Computed effective hole mass, effective electron mass and band gap for crystals of space group R-3

For 6 crystals of space group R-3, the table gives the effective hole mass, effective electron mass and band gap obtained from PBE calculations in VASP. Before these calculations, all structures were relaxed with PBEsol. The mean atomic mass is not a calculated result but follows from the formula.

```
crystal      hole mass (mₑ)  mean atomic mass (u)  electron mass (mₑ)  band gap (eV)
Al3InO6                 1.9                  29.2                 0.4          3.707
ZnCdC2O6                1.7                  29.8                 0.7          3.369
Li2TaNbO6               1.7                  38.4                 0.6          2.887
AlInS3                  0.7                  47.6                 0.1          1.548
La4Zr2HfO12             1.1                  58.3                 1.5          4.139
La4ZrHf2O12             1.1                  62.9                 2.4          4.138
```

Where the effective hole mass is larger, the mean atomic mass is usually lower. The tendency does not hold for La4ZrHf2O12 and AlInS3. Of the two, La4ZrHf2O12 has the larger effective hole mass (1.1 mₑ against 0.7 mₑ), while its mean atomic mass is higher: 62.9 u against 47.6 u.